## Density of states near the Fermi level and work function computed for a set of films that contain aluminium

Below are the density of states near the Fermi level and work function of 7 films that contain aluminium. They were calculated with the unnamed plane-wave code, using r2SCAN+D3(BJ)-ATM.

| crystal | crystal structure | film | DOS within 0.2 eV of the Fermi level (states/eV per atom) | work function (eV) |
|---|---|---|---|---|
| HfAl(11-20) | WC type | 10.7 Å | 0.54 | 3.3 |
| ThLuAl6(11-20) | P-6m2 | 6.3 Å | 0.70 | 3.8 |
| TiAl2(100) | Cmmm | 7.8 Å | 0.66 | 4.2 |
| TiAl2Ag(110) | P4/mmm | 6.1 Å | 0.85 | 4.3 |
| Al2Cu(010) | Cmcm | 17.5 Å | 0.33 | 4.5 |
| AlB2(10-11) | P6/mmm | 6.1 Å | 0.27 | 4.6 |
| Al3Pt2(10-10) | P-3m1 | 10.9 Å | 0.26 | 4.8 |

As a tendency, the density of states near the Fermi level was lower for crystals with a larger work function. TiAl2Ag(110) was an exception when compared with HfAl(11-20). Its work function was larger, 4.3 eV against 3.3 eV, and yet its density of states near the Fermi level was higher, 0.85 states/eV per atom against 0.54 states/eV per atom. Of all entries, the work function of Al3Pt2(10-10) was largest (4.8 eV), and that of HfAl(11-20) was smallest (3.3 eV).